The table lists 6 films that contain germanium with their electron affinity and band gap. We calculate all values with r2SCAN in VASP 6.6.1.

| crystal | crystal structure | film | electron affinity (eV) | band gap (eV) |
|---|---|---|---|---|
| ZnGeN2(11-20) | R3m | 6.4 Å | 4.77 | 1.0 |
| HgGeS(11-20) | P3m1 | 10.7 Å | 4.16 | 1.3 |
| MgGeP2(010) | Pna2_1 | 16.3 Å | 4.02 | 1.6 |
| SiGeO4(001) | P2_1/c | 7.0 Å | 3.84 | 3.6 |
| Si3Ge2(001) | C2/m | 10.7 Å, H-capped | 3.53 | 1.5 |
| SiGe(010) | Cm | 5.9 Å, H-capped | 3.18 | 1.7 |

Crystals with a larger electron affinity mostly have a smaller band gap. An exception is MgGeP2(010) against Si3Ge2(001): MgGeP2(010) has the larger electron affinity of the two (4.02 eV against 3.53 eV), yet its band gap of 1.6 eV is larger than that of Si3Ge2(001) (1.5 eV). The 3 crystals that contain silicon have a mean electron affinity of 3.52 eV. The others have a mean of 4.32 eV. The electron affinity of ZnGeN2(11-20) is 4.77 eV. This is the largest value here. The smallest value belongs to SiGe(010), at 3.18 eV.